We calculated the electron affinity and band gap of 8 films with (11-20) faces that contain oxygen with PBE+D3(BJ), using VASP, and the results are collected in the following table. The structures entering these calculations had been optimized with PBE.

\begin{tabular}{lrrrr}
\hline
crystal & crystal structure & film & electron affinity (eV) & band gap (eV) \\
\hline
Al2O3(11-20) & R-3c & 4.8 Å & 3.76 & 2.918 \\
AlBiO3(11-20) & R3c & 10.8 Å & 3.36 & 2.366 \\
Cs2O(11-20) & R-3m & 6.4 Å & 1.63 & 0.629 \\
MgZn2O3(11-20) & P3m1 & 9.8 Å & 4.05 & 1.579 \\
RbLaO2(11-20) & R-3m & 7.5 Å & 1.15 & 2.074 \\
MgZnO2(11-20) & R-3m & 9.1 Å & 3.79 & 1.067 \\
RbLuSO(11-20) & R3m & 3.7 Å & 2.00 & 2.839 \\
ZnAlInO4(11-20) & R3m & 8.2 Å & 4.42 & 1.635 \\
\hline
\end{tabular}

The largest band gap in the table is that of Al2O3(11-20), at 2.918 eV, whereas Cs2O(11-20), at 0.629 eV, has the smallest. In the present data, the band gap gives no reliable indication of the electron affinity. Those 3 crystals that contain zinc show a mean band gap of 1.427 eV, whereas the others show 2.165 eV.